Density and mean nearest-neighbour distance of crystals that contain tellurium

Values of density and mean nearest-neighbour distance for 16 crystals that contain tellurium. They were calculated in UPET with PET-OMAD-S. The mean atomic mass is not a calculated result. It follows from the formula. Whether each crystal can be made is not shown by calculations like these. Some may exist only on paper.

```
crystal        structure  mean atomic mass (u)  density (g/cm³)  mean nearest-neighbour distance (Å)
Na3VTe4            P-43m                 78.79              2.5                                 2.72
KTeCN               Pbcm                 48.18              3.2                                 1.82
LiAlTe2             P3m1                 72.28              4.6                                 2.74
MgZnCdTe3           P3m1                 97.48              5.1                                 2.71
ZnCdSnTe3           P3m1                113.22              5.4                                 2.78
AlAgSiTe4            I-4                 96.19              5.4                                 2.59
MgZnCd4Te4Se2       P3m1                100.64              5.4                                 2.68
Mg2ZnCd2HgTe6         C2                108.75              5.5                                 2.73
Cd4TeSe2S             Pm                 95.91              5.6                                 2.60
In2GeTe2S2         I-4m2                 88.80              5.7                                 2.74
Mg2CdHg2Te5         Imm2                120.02              5.9                                 2.80
Zn2HgTeS2           P3m1                 87.18              6.1                                 2.43
Cd3HgTe4              Cm                131.03              6.3                                 2.81
GeSn3Te4             R3m                117.39              6.5                                 2.96
GeSn4Te4Se           R3m                113.68              6.5                                 3.01
Pb6Te3SeS2          Pmmm                147.42              8.1                                 3.10
```

- The highest density is that of Pb6Te3SeS2, at 8.1 g/cm³. The lowest density is that of Na3VTe4, at 2.5 g/cm³.
- Mean atomic mass and density tend to rise together. Where the mean atomic mass is higher, the density is mostly higher.
- ZnCdSnTe3 goes against this: its mean atomic mass is higher than that of Zn2HgTeS2 (113.22 u against 87.18 u), yet its density is lower (5.4 g/cm³ against 6.1 g/cm³).
- The volume per atom of ZnCdSnTe3 is 34.89 Å³, against 23.61 Å³ for Zn2HgTeS2. This is why ZnCdSnTe3 is the less dense of the two, despite its heavier atoms.
- Split the table by whether the crystals contain selenium. The 4 that do have a mean density of 6.4 g/cm³. The others average 5.2 g/cm³.